Values of maximum atomic spin moment and density of states near the Fermi level calculated for point defects in crystals that contain aluminium

Listed below are the maximum atomic spin moment and density of states near the Fermi level of 16 point defects in crystals that contain aluminium, as calculated with PBEsol using VASP 6.6.1.

```
crystal    crystal structure                               defect  max. spin moment of an atom (μB)  DOS within 0.4 eV of the Fermi level (states/eV per atom)
Al6Cu5Ir                Pmmm           Fe-doped, cell of 24 atoms                              0.18                                                      0.298
AlFe3                  Fm-3m                               25% Sn                              2.46                                                      0.939
AlCoCu2                 R-3m         Cu vacancy, cell of 35 atoms                              1.66                                                      0.705
Al3CoNiRh               Immm  Co-on-Rh antisite, cell of 24 atoms                              0.41                                                      0.537
Al6Cu2Ru               P-3m1           Mn-doped, cell of 36 atoms                              2.04                                                      0.434
V2Al3As3                 R32                             8.33% Mg                              1.24                                                      0.626
AlFe2O4               spinel           Sn-doped, cell of 28 atoms                              3.76                                                      0.442
MnAl2Ni               P4/mmm  Mn-on-Ni antisite, cell of 32 atoms                              2.19                                                      0.654
MnAl2Ni3              P4/mmm           Ga-doped, cell of 24 atoms                              3.41                                                      0.536
Mn3AlC                 Pm-3m                                25% B                              1.39                                                      0.875
AlPt                   P2_13                             3.12% Mn                              3.24                                                      0.213
MnAlGe                P4/nmm           Sb-doped, cell of 24 atoms                              1.83                                                      0.582
Al2CoRh               P4/mmm                             12.5% Pd                              0.40                                                      0.405
MnAlFeAu               F-43m           Co-doped, cell of 32 atoms                              3.07                                                      0.610
MnAlCo2              Heusler                             6.25% Ni                              2.68                                                      0.607
AlCo                    R-3m         Co vacancy, cell of 31 atoms                              0.72                                                      0.896
```

When the crystals are compared by density of states near the Fermi level, no consistent trend in the maximum atomic spin moment is observed. For Mn-doped Al6Cu2Ru and Sn-doped AlFe2O4, nearly identical densities of states near the Fermi level (0.434 states/eV per atom vs 0.442 states/eV per atom) are accompanied by distinctly different maximum atomic spin moments (2.04 μB vs 3.76 μB).